**Computed elastic constant C11 and shear modulus for a set of crystals of space group R3m**

This table contains calculated elastic constant C11 and shear modulus for 10 crystals of space group R3m. Method: PBEsol. Code: unnamed code.

| crystal | C11 (GPa) | shear modulus (GPa) |
|---|---|---|
| VWPC | 395.26 | 111.86 |
| AlGa2In2P5 | 136.70 | 40.87 |
| Al5SbAs3P | 126.55 | 37.73 |
| Hf2GeSn | 119.97 | 39.98 |
| Al2Ga2Sb3As | 104.87 | 32.19 |
| Zn2Cd2TeS3 | 85.60 | 18.24 |
| Al2GaIn2Sb5 | 84.21 | 24.66 |
| Cd3HgSe3S | 79.52 | 15.44 |
| Zn5Hg2Te6S | 75.73 | 19.60 |
| MgCd4Te5 | 62.38 | 13.57 |

The table shows a broad positive relation between shear modulus and elastic constant C11: a higher shear modulus usually accompanies a higher elastic constant C11. The trend does not hold for Hf2GeSn relative to Al5SbAs3P: shear modulus 39.98 GPa against 37.73 GPa, elastic constant C11 119.97 GPa against 126.55 GPa. The crystal with the higher shear modulus thus has the lower elastic constant C11.